**The change in volume per atom and distance to the site's neighbours of chlorine-doped crystals that contain sulfur from calculation**

I calculated the change in volume per atom and distance to the site's neighbours of 6 chlorine-doped crystals that contain sulfur with SevenNet-0, using SevenNet, and collect the results in the table below.

| crystal | crystal structure | defect | change in volume (%) | mean distance to neighbours (Å) |
|---|---|---|---|---|
| HgS | zinc blende | Cl-doped, cell of 32 atoms | 1.429 | 2.947 |
| NaBiS2 | R-3m | Cl-doped, cell of 28 atoms | 1.222 | 3.027 |
| Pb4SeS3 | I4/mmm | Cl-doped, cell of 32 atoms | 0.727 | 3.145 |
| Li5CuSO2 | P4/mmm | Cl-doped, cell of 36 atoms | 0.131 | 2.789 |
| Cd2SeS | P-4m2 | Cl-doped, cell of 32 atoms | 0.043 | 2.836 |
| Zn2Cd2TeS3 | P3m1 | Cl-doped, cell of 32 atoms | -1.030 | 2.776 |

The calculated distance to the site's neighbours is smallest for Cl-doped Zn2Cd2TeS3, with 2.776 Å, and largest for Cl-doped Pb4SeS3, with 3.145 Å. On the whole, the distance to the site's neighbours rises with the change in volume per atom: where the change in volume per atom is larger, the distance to the site's neighbours is mostly larger too. The trend breaks down for Cl-doped HgS relative to Cl-doped Pb4SeS3. Its change in volume per atom is larger, at 1.429 % against 0.727 %, but its distance to the site's neighbours is smaller, at 2.947 Å against 3.145 Å.